**Crystals that contain germanium, with computed volume per atom, density and formation energy**

Calculations with LDA in CP2K were carried out for 19 crystals that contain germanium, and the resulting volume per atom, density and formation energy are tabulated below. Unlike the other columns, the mean atomic mass is obtained from the formula alone and was not calculated.

```
crystal	structure	mean atomic mass (u)	volume per atom (Å³)	density (g/cm³)	formation energy (eV/atom)
SiGeO4	P2_1/c	27.5	8.3	5.46	-2.509
GeC	rock salt	42.3	9.9	7.13	1.292
Si5GeC4	Imm2	26.1	11.6	3.75	0.018
Si6GeC5	P3m1	25.1	11.8	3.53	-0.035
Si5GePbC5	Cm	40.0	12.5	5.31	0.379
ZrSi2GeN4O2	P1	30.8	13.2	3.87	-1.707
Si3GeSn2C4	R3m	44.2	13.9	5.29	0.455
Si7Ge3C2	Cm	36.5	17.0	3.58	0.517
GaGe11	Cm	72.4	17.9	6.70	0.216
Si5Ge7	C2	54.1	18.8	4.78	0.163
Mg6ZnGeSe8	C2/m	57.2	20.1	4.74	-0.973
GaGeSbS4	I-4m2	56.1	20.3	4.58	-0.329
Ge4Se3S	Imma	69.9	20.3	5.71	-0.239
Si5Ge11	Pm	58.7	21.0	4.64	0.019
Si3Ge3Sn2	P3m1	67.4	23.4	4.78	0.109
Ge5Sn	I-4m2	80.3	23.6	5.65	0.039
Cd2SiGeAs4	I-4	78.2	23.8	5.46	-0.079
Si4GeSn3	P2	67.6	24.4	4.61	0.125
Tl2GePbTe2	R3m	157.3	33.7	7.76	0.031
```

Crystals with a higher mean atomic mass are generally found to have a larger volume per atom as well, although the trend is not followed in every case. The trend does not hold for GaGe11 and Si5Ge11: although GaGe11 has the higher mean atomic mass of the two (72.4 u against 58.7 u), its volume per atom of 17.9 Å³ is smaller than the 21.0 Å³ of Si5Ge11. Averaged over the 6 crystals that contain carbon, the volume per atom comes to 12.8 Å³, against 20.7 Å³ for the crystals that do not.